Using VASP 6.6.1 with r2SCAN+D3(BJ), the distance to the site's neighbours and change in volume per atom were calculated for 17 germanium-doped crystals, and the results are collected below.

\begin{tabular}{lrrrr}
\hline
crystal & crystal structure & defect & mean distance to neighbours (Å) & change in volume (\%) \\
\hline
Al5InAs6 & P-3m1 & Ge-doped, cell of 36 atoms & 2.649 & 0.233 \\
BiSBr & Pnma & Ge-doped, cell of 24 atoms & 2.686 & -0.568 \\
Bi4As2Se3 & P-3m1 & Ge-doped, cell of 36 atoms & 2.940 & -1.136 \\
SbSI & Pnma & Ge-doped, cell of 24 atoms & 2.369 & -0.332 \\
Sb2Te2Se & R-3m & Ge-doped, cell of 35 atoms & 2.971 & -1.265 \\
HfTe2 & CdI2 type & Ge-doped, cell of 27 atoms & 2.670 & -2.218 \\
HgSe & P3\_221 & Ge-doped, cell of 24 atoms & 2.538 & -1.208 \\
AgBiSCl2 & Cmcm & Ge-doped, cell of 30 atoms & 2.986 & -1.825 \\
Sb2S3 & C2/m & Ge-doped, cell of 30 atoms & 2.371 & -2.651 \\
SnS2 & CdI2 type & Ge-doped, cell of 27 atoms & 2.445 & -1.423 \\
HfSeS & P-3m1 & Ge-doped, cell of 24 atoms & 2.470 & -1.155 \\
BiSbTe2Se & Cm & Ge-doped, cell of 30 atoms & 2.989 & -1.907 \\
Ga4TeSe2S & P3m1 & Ge-doped, cell of 32 atoms & 2.484 & 0.784 \\
AlGaIn2Te4 & P3m1 & Ge-doped, cell of 32 atoms & 2.723 & 0.259 \\
SiO2 & I4/mcm & Ge-doped, cell of 24 atoms & 1.780 & 1.071 \\
Sb2TeSe2 & R-3m & Ge-doped, cell of 35 atoms & 2.878 & -2.035 \\
PtPBr & P3m1 & Ge-doped, cell of 27 atoms & 2.524 & -2.245 \\
\hline
\end{tabular}

Of all entries, the change in volume per atom is largest for Ge-doped SiO2, at 1.071 %, and smallest for Ge-doped Sb2S3, at −2.651 %. No clear relation between change in volume per atom and distance to the site's neighbours is evident in this table.